Surface energy and mean nearest-neighbour distance for a set of films with (11-20) faces

This table holds the surface energy and mean nearest-neighbour distance of 9 films with (11-20) faces. All values were computed in MACE 0.3.16 at the MACE-MPA-0 level.

```
crystal            crystal structure    film  surface energy (J/m²)  mean nearest-neighbour distance (Å)
MoB2(11-20)                     R-3m   6.0 Å                  2.907                               1.8964
InAlN2(11-20)                    R3m   6.7 Å                  1.339                               1.9117
LiBiO3(11-20)                   R-3c   8.2 Å                  0.848                               1.9927
Al2PN(11-20)                     R3m  10.3 Å                  0.543                               1.9946
NbWC(11-20)                     P3m1   4.6 Å                  2.734                               2.0767
La2O3(11-20)                   P-3m1   7.8 Å                  0.988                               2.3120
Ga4BSb2As3(11-20)                R3m   4.0 Å                  0.446                               2.3765
MgSnAs2(11-20)                   R3m   8.6 Å                  0.428                               2.6097
NiBi(11-20)                NiAs type   8.2 Å                  0.796                               2.6339
```

Sorting by mean nearest-neighbour distance roughly sorts by surface energy as well, but in the opposite direction. Compare NbWC(11-20) and LiBiO3(11-20): the mean nearest-neighbour distance is 2.0767 Å for NbWC(11-20) and 1.9927 Å for LiBiO3(11-20), while the surface energy is 2.734 J/m² and 0.848 J/m². So here the larger mean nearest-neighbour distance goes with the higher surface energy.

The tendency also breaks for La2O3(11-20) and Al2PN(11-20). The mean nearest-neighbour distance is larger for La2O3(11-20) (2.3120 Å) than for Al2PN(11-20) (1.9946 Å), yet the surface energy is higher for La2O3(11-20) (0.988 J/m²) than for Al2PN(11-20) (0.543 J/m²). The surface energy is highest for MoB2(11-20) (2.907 J/m²) and lowest for MgSnAs2(11-20) (0.428 J/m²).